For 7 crystals that contain nickel we calculated the elastic constant C12, transverse speed of sound, heat capacity at 300 K and elastic constant C33 with PET-OMAD-S in UPET, and the results are gathered in the table below.

| crystal | structure | C12 (GPa) | transverse speed of sound (km/s) | isobaric heat capacity at 300 K (J/(K·mol of atoms)) | C33 (GPa) |
|---|---|---|---|---|---|
| TaNbNi2 | P4/mmm | 144 | 2.363 | 24.27 | 294.40 |
| ScNi2Si2 | I4/mmm | 86 | 3.240 | 22.16 | 223.51 |
| Ni3S2 | R32 | 136 | 3.098 | 22.32 | 218.72 |
| Al3Ni | P-6m2 | 90 | 2.977 | 23.66 | 211.33 |
| NiCu2Hg | P4/mmm | 135 | 2.034 | 24.65 | 195.02 |
| NiSb | NiAs type | 75 | 2.445 | 24.57 | 173.82 |
| CaNi2Si2 | I4/mmm | 41 | 3.291 | 22.69 | 169.09 |

- The highest elastic constant C12 in the table belongs to TaNbNi2 (144 GPa), and the lowest to CaNi2Si2 (41 GPa).
- On the whole, the elastic constant C33 follows the elastic constant C12: where the elastic constant C12 is higher, the elastic constant C33 tends to be higher too.
- One exception to this is NiCu2Hg, which has a higher elastic constant C12 than ScNi2Si2 (135 GPa against 86 GPa), yet its elastic constant C33 of 195.02 GPa is lower than the 223.51 GPa of ScNi2Si2.